### Lattice parameter a, density of states near the Fermi level and formation energy across crystals of space group Pmm2 that contain nitrogen

For 9 crystals of space group Pmm2 that contain nitrogen, the lattice parameter a, density of states near the Fermi level and formation energy were calculated with SCAN, using VASP. The results are collected in the table that follows. The mean atomic mass in the table is not a result of the calculations. It follows directly from the chemical formula.

```json
[
  {"crystal": "ZrTiTa2N4", "mean atomic mass (u)": 70, "a (Å)": 3.00, "DOS within 0.2 eV of the Fermi level (states/eV per atom)": 0.33, "formation energy (eV/atom)": -1.54},
  {"crystal": "TaNbCN", "mean atomic mass (u)": 75, "a (Å)": 3.00, "DOS within 0.2 eV of the Fermi level (states/eV per atom)": 0.50, "formation energy (eV/atom)": -0.76},
  {"crystal": "VMoN2", "mean atomic mass (u)": 44, "a (Å)": 2.73, "DOS within 0.2 eV of the Fermi level (states/eV per atom)": 0.46, "formation energy (eV/atom)": -0.91},
  {"crystal": "TaNbN2", "mean atomic mass (u)": 75, "a (Å)": 2.88, "DOS within 0.2 eV of the Fermi level (states/eV per atom)": 0.04, "formation energy (eV/atom)": -1.33},
  {"crystal": "NbVN2", "mean atomic mass (u)": 43, "a (Å)": 2.78, "DOS within 0.2 eV of the Fermi level (states/eV per atom)": 0.11, "formation energy (eV/atom)": -1.22},
  {"crystal": "TiVN2", "mean atomic mass (u)": 32, "a (Å)": 2.66, "DOS within 0.2 eV of the Fermi level (states/eV per atom)": 0.76, "formation energy (eV/atom)": -1.45},
  {"crystal": "TaVN2", "mean atomic mass (u)": 65, "a (Å)": 2.77, "DOS within 0.2 eV of the Fermi level (states/eV per atom)": 0.08, "formation energy (eV/atom)": -1.28},
  {"crystal": "VWN2", "mean atomic mass (u)": 66, "a (Å)": 2.75, "DOS within 0.2 eV of the Fermi level (states/eV per atom)": 0.45, "formation energy (eV/atom)": -0.81},
  {"crystal": "NbMoCN", "mean atomic mass (u)": 54, "a (Å)": 2.95, "DOS within 0.2 eV of the Fermi level (states/eV per atom)": 0.14, "formation energy (eV/atom)": -0.63}
]
```

A mean lattice parameter a of 2.74 Å is found for the 5 entries that contain vanadium, compared with 2.96 Å for the rest. Crystals with a higher mean atomic mass tend, on the whole, to have a larger lattice parameter a as well. The trend fails for VWN2 against NbVN2: VWN2 leads in mean atomic mass (66 u against 43 u), but its lattice parameter a is smaller (2.75 Å against 2.78 Å).